**The elastic constant C13, Young's modulus and volume per atom of crystals of four elements**

This table gives calculated elastic constant C13, Young's modulus and volume per atom for 6 crystals of four elements. The method is PET-OMat-S, and the program is UPET 0.3.1.

| crystal | structure | C13 (GPa) | Young's modulus (GPa) | volume per atom (Å³) |
|---|---|---|---|---|
| K3BaSe2I | P4/mmm | 5.4 | 20.41 | 44.309 |
| Mg6CdTe4Se3 | R3m | 25.2 | 35.47 | 31.417 |
| Ac4CuHgGe2 | R-3m | 36.4 | 43.97 | 29.930 |
| Al2GaInSb4 | P-4m2 | 33.1 | 61.25 | 31.664 |
| MnCrBiP | P3m1 | 33.8 | 86.49 | 17.459 |
| Li2NbZnO4 | P-6m2 | 59.8 | 122.11 | 11.515 |

Of all entries, K3BaSe2I shows the largest volume per atom and Li2NbZnO4 the smallest volume per atom. In general, the volume per atom is smaller where the elastic constant C13 is higher, though not in every case. The tendency does not hold for Ac4CuHgGe2 and MnCrBiP. The elastic constant C13 of Ac4CuHgGe2 is higher (36.4 GPa against 33.8 GPa), but its volume per atom is larger (29.930 Å³ against 17.459 Å³).